Point defects in crystals that contain hydrogen: maximum gap near the Fermi level and maximum atomic spin moment

This table lists 8 point defects in crystals that contain hydrogen with their maximum gap near the Fermi level and maximum atomic spin moment. All values were calculated with HSE06 in VASP. Before these calculations, the crystal structures had been relaxed with PBEsol.

```
crystal   crystal structure                                      defect  max. gap near the Fermi level (eV)  max. spin moment of an atom (μB)
Li2PdH4              I4/mmm                 H vacancy, cell of 27 atoms                                1.21                              0.38
BaLiH3     cubic perovskite                 H vacancy, cell of 39 atoms                                1.79                              0.03
MnH2O2                    –         Mn vacancy, sheet, cell of 34 atoms                                2.16                              4.60
CdHClO               P6_3mc                  Ag-doped, cell of 32 atoms                                2.50                              0.40
NaHF2                  R-3m                  Pt-doped, cell of 32 atoms                                3.44                              0.87
Ba2H3NO6              P-62m                   K-doped, cell of 24 atoms                                3.92                              0.14
LiH2N                   I-4  Li vacancy (4-fold site), cell of 31 atoms                                3.95                              0.18
RbKH2                P4/mmm                                       25% O                                4.42                              0.69
```

As far as this table goes, maximum atomic spin moment does not follow maximum gap near the Fermi level in any clear way. For the crystals that contain oxygen, 3 in number, the mean maximum atomic spin moment is 1.71 μB. The rest come to 0.43 μB. At the top end of the maximum atomic spin moment range stands the Mn vacancy in MnH2O2 with 4.60 μB. The bottom end is the H vacancy in BaLiH3 with 0.03 μB.